For 11 aluminium vacancies in crystals that contain tungsten, we calculated the maximum shift of a host atom, outward shift of the neighbours and defect formation energy with MACE-MPA-0, using MACE 0.3.16. The results are collected in the table below.

```
crystal     crystal structure                                                     defect  max. shift of a host atom (Å)  mean outward shift of neighbours (Å)  defect formation energy (eV)
Al4W                       Cm                 Al vacancy (site 1 of 7), cell of 29 atoms                           0.29                                   0.0                         2.108
Al12W                    Im-3                               Al vacancy, cell of 25 atoms                           0.17                                   0.0                         1.311
TiAl6W                   C2/m  Al vacancy (next to 8 Al, 3 Ti and 1 W), cell of 23 atoms                           0.16                                   0.0                         1.937
NbAl6W                   C2/m  Al vacancy (next to 8 Al, 3 Nb and 1 W), cell of 23 atoms                           0.13                                   0.0                         1.918
TiTa4Al18W               Cmmm       Al vacancy (next to 8 Al and 4 Ta), cell of 47 atoms                           0.13                                   0.0                         2.140
Ta2NbAl12W               Pmmm                 Al vacancy (site 6 of 6), cell of 31 atoms                           0.11                                   0.0                         2.109
Al10WMo                  P312                 Al vacancy (site 2 of 5), cell of 35 atoms                           0.09                                   0.0                         1.551
Al5W                   P6_322                 Al vacancy (site 1 of 3), cell of 47 atoms                           0.08                                   0.0                         1.339
TaAl10W                  P312                 Al vacancy (site 1 of 5), cell of 35 atoms                           0.07                                   0.0                         1.778
NbAl10W                  P312                 Al vacancy (site 3 of 5), cell of 35 atoms                           0.06                                   0.0                         1.697
Ti4Al2WC3                 R3m       Al vacancy (next to 6 Al and 6 Ti), cell of 39 atoms                           0.05                                   0.0                         2.391
```

We see no clear connection between the maximum shift of a host atom and the defect formation energy among these crystals. Of all entries, the Al vacancy in Ti4Al2WC3 has the highest defect formation energy (2.391 eV), while the Al vacancy in Al12W has the lowest (1.311 eV).

For the defect energies, the defects are taken as neutral and the atoms are exchanged with the pure elements.